## Crystals of three elements and their elastic constant C33 and density

The table lists the elastic constant C33 and density of 13 crystals of three elements. All values were calculated with PET-OMat-S in UPET 0.3.1.

| crystal | C33 (GPa) | density (g/cm³) |
|---|---|---|
| AlInPt5 (P4/mmm) | 215.0 | 15.9 |
| TiNb3Co8 (P-4m2) | 319.3 | 8.8 |
| ZrHfIn6 (I4mm) | 133.5 | 8.7 |
| Al2CuIr (P6_3mc) | 193.7 | 8.7 |
| TaNbSe8 (P422) | 130.1 | 6.6 |
| VAlSb (P3_112) | 256.2 | 6.5 |
| AlIn2Sb3 (P-3m1) | 49.9 | 6.3 |
| LaCeH6 (R-3m) | 161.9 | 5.6 |
| Fe3TeO6 (R3) | 159.2 | 5.5 |
| SnSeS (R3m) | 77.2 | 4.9 |
| In3BrCl2 (P-6m2) | 29.4 | 3.9 |
| Mg5Te4S (R3m) | 64.7 | 3.4 |
| Li2PdH4 (I4/mmm) | 71.8 | 3.2 |

The density and the elastic constant C33 tend to rise together. There may be exceptions. Not every pair follows the trend. For TaNbSe8, the density is 6.6 g/cm³ and the elastic constant C33 is 130.1 GPa. For LaCeH6, they are 5.6 g/cm³ and 161.9 GPa. So TaNbSe8 has the higher density but the lower elastic constant C33.

AlIn2Sb3 and SnSeS are another exception. AlIn2Sb3 has the higher density, with 6.3 g/cm³ against 4.9 g/cm³. Yet its elastic constant C33 of 49.9 GPa is lower than that of SnSeS, which is 77.2 GPa. Averaged over the 4 crystals that contain aluminium, the density is 9.3 g/cm³. Averaged over the others, it is 5.6 g/cm³. TiNb3Co8 (8.8 g/cm³) and ZrHfIn6 (8.7 g/cm³) are close in density. In elastic constant C33 they are far apart, at 319.3 GPa and 133.5 GPa.